The table below lists the surface energy, mean nearest-neighbour distance and band gap of 9 films with (111) faces, all calculated with r2SCAN in VASP.

| crystal | crystal structure | film | surface energy (J/m²) | mean nearest-neighbour distance (Å) | band gap (eV) |
|---|---|---|---|---|---|
| K2Te(111) | antifluorite | 14.3 Å | 0.161 | 3.529 | 2.546 |
| Ag2O(111) | Pn-3m | 5.4 Å | 0.672 | 2.063 | 0.836 |
| Cs2SnCl6(111) | Fm-3m | 11.9 Å | 0.085 | 2.720 | 3.374 |
| CaCl2(111) | fluorite | 15.3 Å | 0.209 | 2.902 | 5.580 |
| Cr(111) | bcc | 6.5 Å | 3.844 | 2.297 | 0.000 |
| InAg3(111) | Cu3Au type | 7.2 Å | 0.726 | 2.939 | 0.000 |
| Cd3Ni(111) | Cu3Au type | 4.7 Å | 0.677 | 2.704 | 0.000 |
| Cu2O(111) | Pn-3m | 4.9 Å | 0.967 | 1.831 | 0.948 |
| Cs2TeI6(111) | Fm-3m | 13.4 Å | 0.065 | 3.208 | 1.777 |

The surface energy ranges from 0.065 J/m² for Cs2TeI6(111) up to 3.844 J/m² for Cr(111). There is a general tendency for the surface energy to be lower in crystals whose band gap is larger, with some exceptions. The tendency does not hold for CaCl2(111) and Cs2TeI6(111). Although the band gap of CaCl2(111) is larger (5.580 eV against 1.777 eV), its surface energy is higher than that of Cs2TeI6(111) (0.209 J/m² against 0.065 J/m²).